This table collects the calculated bulk modulus, density and Young's modulus of 11 crystals of four elements. All values come from GFN1-xTB calculations carried out in tblite.

| crystal | bulk modulus (GPa) | density (g/cm³) | Young's modulus (GPa) |
|---|---|---|---|
| Zr3HfSe7S (C2) | 40.0 | 5.533 | 55.14 |
| HfSi4GeN8 (P1) | 173.5 | 5.001 | 147.11 |
| Ga7SbAs5P (R3m) | 57.8 | 4.915 | 69.37 |
| Si9Ge2PbC12 (P3m1) | 190.8 | 4.394 | 304.78 |
| GaInAsP3 (P3m1) | 61.6 | 4.300 | 42.30 |
| AlIn2As2P5 (R3m) | 48.6 | 4.244 | 46.25 |
| Al6GaBAs8 (P3m1) | 73.1 | 4.189 | 74.52 |
| Al2Ga4As3P3 (C2) | 59.1 | 3.998 | 83.91 |
| AlGa2In2P5 (C2) | 72.0 | 3.897 | 85.10 |
| Al2Ga3In3P8 (C2) | 71.3 | 3.812 | 87.65 |
| Al3Ga2As2P3 (R3m) | 65.9 | 3.486 | 87.82 |

- The highest Young's modulus in the table belongs to Si9Ge2PbC12, at 304.78 GPa, and the lowest to GaInAsP3, at 42.30 GPa.
- Crystals with a higher bulk modulus tend to have a higher Young's modulus as well.
- The tendency does not hold for Al6GaBAs8 and Al3Ga2As2P3. Here the crystal with the higher bulk modulus, Al6GaBAs8 (73.1 GPa against 65.9 GPa), has the lower Young's modulus (74.52 GPa against 87.82 GPa).
- Averaged over the 7 crystals that contain phosphorus, the Young's modulus is 71.77 GPa. For the others the mean is 145.39 GPa.